## Crystals of space group R-3m: elastic constant C13 and elastic constant C44

For 9 crystals of space group R-3m, the elastic constant C13 and elastic constant C44 were computed at the MACE-MPA-0 level with MACE 0.3.16. The table gives the results.

| crystal | C13 (GPa) | C44 (GPa) |
|---|---|---|
| CdPbSe2 | 36.5 | 22 |
| Pd2Pt3 | 153.3 | 45 |
| Mg2AlIn3O8 | 83.8 | 60 |
| Sn2SO3 | 38.7 | 37 |
| Sn8Sb4BrCl3 | 24.9 | 9 |
| ZrSn3S8 | 16.1 | 20 |
| Si4Ge | 40.1 | 41 |
| Sc6InN7 | 79.7 | 120 |
| Co2RhRu | 115.0 | 113 |

Of all entries, Sc6InN7 has the highest elastic constant C44, 120 GPa, and Sn8Sb4BrCl3 the lowest, 9 GPa. As the elastic constant C44 grows, the elastic constant C13 tends to grow with it, though not in every case. Sc6InN7 and Pd2Pt3 go against this tendency. Sc6InN7 has the higher elastic constant C44 (120 GPa against 45 GPa), yet its elastic constant C13, 79.7 GPa, is lower than that of Pd2Pt3, 153.3 GPa. Crystals that contain tin (3 in the table) reach a mean elastic constant C44 of 22 GPa, compared with 67 GPa for the rest.